Point defects in crystals that contain germanium and their defect formation energy, density of states near the Fermi level and maximum shift of a host atom

This table covers defect formation energy, density of states near the Fermi level and maximum shift of a host atom for 12 point defects in crystals that contain germanium. The numbers come from calculations. They were run in GPAW 26.7.0 with PBEsol.

```
crystal   crystal structure                                                defect  defect formation energy (eV)  DOS within 0.4 eV of the Fermi level (states/eV per atom)  max. shift of a host atom (Å)
Si3Ge2C                P3m1                     Cu interstitial, cell of 25 atoms                           0.8                                                      0.178                          0.739
Si3Ge3C                  Cm            Si vacancy (site 6 of 6), cell of 27 atoms                           1.8                                                      0.201                          0.664
Si2Ge3C                Imm2                           C vacancy, cell of 29 atoms                          -0.7                                                      0.207                          0.352
SiGe3Sn2               P3m1                     Sn interstitial, cell of 25 atoms                           2.3                                                      0.190                          1.642
Si2GeC                P-4m2                     Li interstitial, cell of 33 atoms                           0.5                                                      0.194                          0.085
Ge                     Ia-3                     Ar interstitial, cell of 33 atoms                           3.2                                                      0.273                          1.548
W3Si5Ge                Fmm2   W vacancy (next to 1 Ge and 9 Si), cell of 26 atoms                           3.2                                                      0.177                          0.105
SiGe2Sn                 R3m  Ge vacancy (next to 3 Si and 1 Sn), cell of 27 atoms                           1.4                                                      0.239                          2.178
Ge7C                   C2/m            Ge vacancy (site 1 of 5), cell of 31 atoms                           2.0                                                      0.180                          0.701
Si4GeSn3              P-43m                     Sn interstitial, cell of 33 atoms                           2.9                                                      0.294                          2.615
SnGeSiC                P3m1                   Sn-on-Ge antisite, cell of 36 atoms                           1.0                                                      0.113                          0.147
Si3GeSn2               P3m1                     Ge interstitial, cell of 25 atoms                           2.2                                                      0.209                          1.838
```

Among these crystals, the Sn interstitial in Si4GeSn3 has the highest density of states near the Fermi level. The Sn-on-Ge antisite in SnGeSiC has the lowest one. The density of states near the Fermi level and the maximum shift of a host atom tend to rise together. A higher density of states near the Fermi level usually comes with a larger maximum shift of a host atom. Some crystals may not follow.

An exception is the C vacancy in Si2Ge3C compared with the Cu interstitial in Si3Ge2C. Its density of states near the Fermi level is higher: 0.207 states/eV per atom versus 0.178 states/eV per atom. Its maximum shift of a host atom is smaller: 0.352 Å versus 0.739 Å. The Si vacancy in Si3Ge3C and the Sn interstitial in SiGe3Sn2 likewise go against the tendency. The density of states near the Fermi level of the Si vacancy in Si3Ge3C is 0.201 states/eV per atom, and that of the Sn interstitial in SiGe3Sn2 is 0.190 states/eV per atom. The higher density of states near the Fermi level belongs to the Si vacancy in Si3Ge3C. Even so, the Si vacancy in Si3Ge3C has the smaller maximum shift of a host atom. Its value is 0.664 Å, compared with 1.642 Å for the Sn interstitial in SiGe3Sn2.